Calculated band gap and formation energy for crystals that contain scandium

The following table holds calculated values of the band gap and formation energy for 9 crystals that contain scandium. The calculations were done with PBEsol in VASP.

```
crystal     structure  band gap (eV)  formation energy (eV/atom)
ScTiBi2O6          R3            0.0                      −2.287
ScMn2        P6_3/mmc            0.0                      −0.179
SrCaScReO6       R-3m            0.0                      −2.707
ScTiN2         P4/mmm            0.0                      −1.999
YSc2AlGaN5         Cm            0.8                      −1.399
Sc2CF2          P-3m1            0.9                      −2.487
YScO3          Pmn2_1            2.2                      −3.543
ScVO4          I4_1/a            2.3                      −2.953
LaScAlBiO6       P4/n            2.6                      −2.894
```

Where the band gap is larger, the formation energy is mostly lower. An exception is seen with YSc2AlGaN5 and SrCaScReO6: YSc2AlGaN5 has the larger band gap (0.8 eV against 0.0 eV), yet its formation energy (−1.399 eV/atom) is higher than that of SrCaScReO6 (−2.707 eV/atom).

With PBEsol, band gaps are usually found to be smaller than the measured values.